Calculations with PBEsol in the unnamed plane-wave code give the volume per atom and minimum optical phonon frequency of the 13 crystals of two elements listed in the table below.

```json
[
  {"crystal": "MgO", "structure": "R-3m", "volume per atom (Å³)": 9.44, "min. optical phonon at Γ (cm⁻¹)": 58},
  {"crystal": "VO2", "structure": "P4_2/mnm", "volume per atom (Å³)": 9.61, "min. optical phonon at Γ (cm⁻¹)": -245},
  {"crystal": "ZrCo2", "structure": "cubic Laves", "volume per atom (Å³)": 13.12, "min. optical phonon at Γ (cm⁻¹)": 106},
  {"crystal": "Zr3O2", "structure": "R-3c", "volume per atom (Å³)": 14.00, "min. optical phonon at Γ (cm⁻¹)": 146},
  {"crystal": "PtMo", "structure": "P4/mmm", "volume per atom (Å³)": 14.90, "min. optical phonon at Γ (cm⁻¹)": 137},
  {"crystal": "Al3Rh2", "structure": "P-3m1", "volume per atom (Å³)": 15.19, "min. optical phonon at Γ (cm⁻¹)": 168},
  {"crystal": "ThNi2", "structure": "cubic Laves", "volume per atom (Å³)": 15.63, "min. optical phonon at Γ (cm⁻¹)": 93},
  {"crystal": "Zn4Ni", "structure": "I4/mmm", "volume per atom (Å³)": 15.79, "min. optical phonon at Γ (cm⁻¹)": 73},
  {"crystal": "TiSe", "structure": "NiAs type", "volume per atom (Å³)": 16.49, "min. optical phonon at Γ (cm⁻¹)": 175},
  {"crystal": "La2O3", "structure": "R-3", "volume per atom (Å³)": 18.44, "min. optical phonon at Γ (cm⁻¹)": 97},
  {"crystal": "MoPb2", "structure": "I4/mmm", "volume per atom (Å³)": 21.51, "min. optical phonon at Γ (cm⁻¹)": 98},
  {"crystal": "ThGa12", "structure": "Fm-3m", "volume per atom (Å³)": 21.81, "min. optical phonon at Γ (cm⁻¹)": -73},
  {"crystal": "LaMg7", "structure": "P4/mmm", "volume per atom (Å³)": 24.59, "min. optical phonon at Γ (cm⁻¹)": 72}
]
```

Of all the crystals in the table, TiSe has the highest minimum optical phonon frequency, 175 cm⁻¹, and VO2 the lowest, -245 cm⁻¹. Between the volume per atom and the minimum optical phonon frequency no clear relation can be seen in this table. A minus sign in front of a phonon frequency in this table marks it as imaginary, and an imaginary frequency shows that this form of the structure is not stable.